Summary of density, formation energy and mean nearest-neighbour distance for crystals that contain silicon

This table holds calculated density, formation energy and mean nearest-neighbour distance for 8 crystals that contain silicon, obtained with r2SCAN in VASP. The mean atomic mass followed directly from the chemical formula.

```
crystal	structure	density (g/cm³)	formation energy (eV/atom)	mean atomic mass (u)	mean nearest-neighbour distance (Å)
VW3Si8	Cmmm	8.7	-0.33	68.93	2.57
ZrHf2TaSi8	C222	7.5	-0.47	71.15	2.61
NbSi	NiAs type	6.3	-0.32	60.50	2.66
Si3Ge4Sn3C2	Pmm2	5.2	0.41	62.91	2.31
Co4NiSi10	R-3m	5.1	-0.42	38.35	2.29
SiGe3	P3m1	4.6	0.03	61.49	2.42
Si5Sn3	Cm	4.1	0.23	62.07	2.48
K6Au2Si5Ge3	Pm	3.5	-0.24	61.68	2.78
```

We saw no clear link between the mean nearest-neighbour distance and the formation energy of these crystals. Of all entries, the mean nearest-neighbour distance was largest for K6Au2Si5Ge3 (2.78 Å) and smallest for Co4NiSi10 (2.29 Å).